# The density of states near the Fermi level, volume per atom and density of crystals of three elements

The table lists the density of states near the Fermi level, volume per atom and density of 14 crystals of three elements. All values were calculated with optB86b-vdW in VASP 6.6.1.

| crystal | DOS within 0.2 eV of the Fermi level (states/eV per atom) | volume per atom (Å³) | density (g/cm³) |
|---|---|---|---|
| In2Ni3Cu (P-6m2) | 0.484 | 15.84 | 8.20 |
| NbMoN2 (P-3m1) | 0.412 | 10.45 | 8.61 |
| Pt2SiGe (P2_1/m) | 0.256 | 16.03 | 12.72 |
| HfTaSi4 (F222) | 0.229 | 15.27 | 8.55 |
| Li2InIr (F-43m) | 0.318 | 15.51 | 8.59 |
| AlNiCu2 (P4/mmm) | 0.463 | 11.82 | 7.48 |
| ThAl2Au2 (P4/nmm) | 0.410 | 20.07 | 11.25 |
| HfNbC2 (P4/mmm) | 0.307 | 11.83 | 10.37 |
| NiPtSi2 (Pmc2_1) | 0.242 | 13.64 | 9.43 |
| Ni2IrSi6 (Immm) | 0.166 | 13.99 | 6.31 |
| CoCuSn8 (C222) | 0.501 | 23.13 | 7.70 |
| ZnNiCu2 (P4/mmm) | 0.287 | 11.74 | 8.88 |
| TiCo6Mo (P-6m2) | 0.959 | 11.19 | 9.23 |
| GaNi5As (P4/mmm) | 0.234 | 12.09 | 8.59 |

- The volume per atom ranges from 10.45 Å³ for NbMoN2 to 23.13 Å³ for CoCuSn8.
- No clear trend links the volume per atom to the density of states near the Fermi level in these crystals.
- With 0.412 states/eV per atom and 0.410 states/eV per atom, the density of states near the Fermi level of NbMoN2 and ThAl2Au2 is nearly the same. The volume per atom of NbMoN2 is 10.45 Å³, that of ThAl2Au2 is 20.07 Å³.